The table lists the band gaps of 6 crystals of space group C222_1, which we calculate with LDA in VASP 6.6.1. We first relax all structures with PBEsol and then run the calculations on them. The formula fixes the mean atomic mass, so this column is not a calculated result.

| crystal | band gap (eV) | mean atomic mass (u) |
|---|---|---|
| MgZnHgTe3 | 0.75 | 112.2 |
| NaLiGa2Se4 | 1.78 | 60.7 |
| Y3TaO7 | 3.44 | 50.9 |
| AlGaInP3 | 1.44 | 50.7 |
| SiGeO4 | 4.04 | 27.5 |
| SiO2 | 5.33 | 20.0 |

Among the crystals, SiO2 reaches the largest band gap with 5.33 eV, while MgZnHgTe3 shows the smallest band gap with 0.75 eV. Sorting by band gap, we find that the mean atomic mass mostly falls as the band gap rises. A case that does not fit is the comparison of NaLiGa2Se4 (band gap 1.78 eV, mean atomic mass 60.7 u) with AlGaInP3 (band gap 1.44 eV, mean atomic mass 50.7 u), where the larger band gap is accompanied by a higher mean atomic mass. Grouping the 3 crystals that contain oxygen gives a mean band gap of 4.27 eV. Outside this group the mean is 1.32 eV.

The protocol does not test whether every crystal here can be made. Some are known only from calculations.